Point defects in crystals that contain molybdenum: change in volume per atom, density of states near the Fermi level and distance to the site's neighbours

For 8 point defects in crystals that contain molybdenum, the table gives the change in volume per atom, density of states near the Fermi level and distance to the site's neighbours. These are calculated values, obtained with r2SCAN in VASP.

| crystal | crystal structure | defect | change in volume (%) | DOS within 0.4 eV of the Fermi level (states/eV per atom) | mean distance to neighbours (Å) |
|---|---|---|---|---|---|
| Re3MoO12 | Pmmm | Nb-doped, cell of 32 atoms | 1.78 | 0.2 | 1.9598 |
| NbMoC2 | P-3m1 | 11.1% Ta | 0.00 | 0.6 | 2.2628 |
| W2Mo3N5 | P-6m2 | 20% P | 7.28 | 0.6 | 2.4380 |
| MoSi | P2_13 | 6.25% Bi | 2.68 | 0.6 | 2.9118 |
| TaMoN2 | Pmm2 | 12.5% O | 1.17 | 0.4 | 2.2762 |
| W4Mo3N7 | P-6m2 | 11.1% Nb | 0.30 | 0.5 | 2.2165 |
| MoB | Cmcm | W-doped, cell of 28 atoms | 0.03 | 0.4 | 2.3542 |
| MoSi2C3 | P3m1 | 25% In | 8.14 | 0.3 | 2.1662 |

Crystals with a higher density of states near the Fermi level mostly have a larger distance to the site's neighbours as well. NbMoC2 with 11.1% Ta and W-doped MoB go against this. Although NbMoC2 with 11.1% Ta has the higher density of states near the Fermi level of the two (0.6 states/eV per atom and 0.4 states/eV per atom), its distance to the site's neighbours of 2.2628 Å is smaller than the 2.3542 Å of W-doped MoB. Of all the crystals in the table, MoSi with 6.25% Bi has the largest distance to the site's neighbours, 2.9118 Å, and Nb-doped Re3MoO12 the smallest, 1.9598 Å.